### Values of minimum direct gap and mean nearest-neighbour distance in crystals of space group Cm

For 11 crystals of space group Cm, we calculated the minimum direct gap and mean nearest-neighbour distance with r2SCAN, using VASP. The results are collected in the table below.

```
crystal         minimum direct gap (eV)  mean nearest-neighbour distance (Å)
Ga3InSbAs3                         0.34                                2.499
In4As3P                            0.34                                2.600
YAlO3                              2.84                                1.937
Al3GaIn2Sb3As3                     0.23                                2.565
Be5HgTe6                           2.21                                2.476
ScAl2GaSb4                         1.03                                2.693
Al3InS6                            1.85                                2.296
La4SeS3O4                          2.13                                2.311
Zr3Hf3N4O6                         3.45                                2.075
AlBN2                              3.35                                1.584
MgZnCd3Te5                         1.55                                2.750
```

As a rule, though not a strict one, the mean nearest-neighbour distance decreases as the minimum direct gap increases. One departure concerns MgZnCd3Te5 and Al3GaIn2Sb3As3. With 1.55 eV, MgZnCd3Te5 has a larger minimum direct gap than Al3GaIn2Sb3As3 with 0.23 eV, but its mean nearest-neighbour distance is larger: 2.750 Å compared with 2.565 Å. Of the crystals listed, 3 contain arsenic. Their minimum direct gap averages 0.30 eV, against 2.30 eV for the remaining ones.